For 9 crystals that contain tin, we calculated the volume per atom, density and density of states near the Fermi level with r2SCAN+rVV10 as implemented in VASP 6.6.1. The calculations do not provide the mean atomic mass. It is obtained from the formula of each crystal.

```
crystal,structure,volume per atom (Å³),density (g/cm³),mean atomic mass (u),DOS within 0.2 eV of the Fermi level (states/eV per atom)
MoSnTe4,P2/m,29.0,6.9,120.84,0.6
MoSnS4,P2/m,20.9,4.5,57.15,0.4
TaSnTe4,P2/m,31.0,7.2,135.01,0.4
SnSe2,P6_3/mmc,25.0,6.1,92.22,0.4
GeSn3Pb4,Cm,36.3,7.2,157.19,0.2
ZnSnBi2,R3m,34.0,7.3,150.51,0.1
GeSnC,P-3m1,18.2,6.2,67.78,0.1
Ca2SnPBr3,P4/mmm,29.1,3.8,67.08,0.1
SnO,P4/nmm,17.2,6.5,67.35,0.0
```

There is a tendency for the mean atomic mass to be higher where the volume per atom is larger. A departure from this pattern appears for MoSnS4 and SnO. The volume per atom is larger for MoSnS4 (20.9 Å³) than for SnO (17.2 Å³), yet the mean atomic mass is lower for MoSnS4 (57.15 u) than for SnO (67.35 u). GeSn3Pb4 shows the largest volume per atom, 36.3 Å³. At the other end, SnO has the smallest volume per atom, 17.2 Å³. Despite a similar volume per atom, 29.0 Å³ for MoSnTe4 and 29.1 Å³ for Ca2SnPBr3, the two crystals differ clearly in mean atomic mass: 120.84 u against 67.08 u.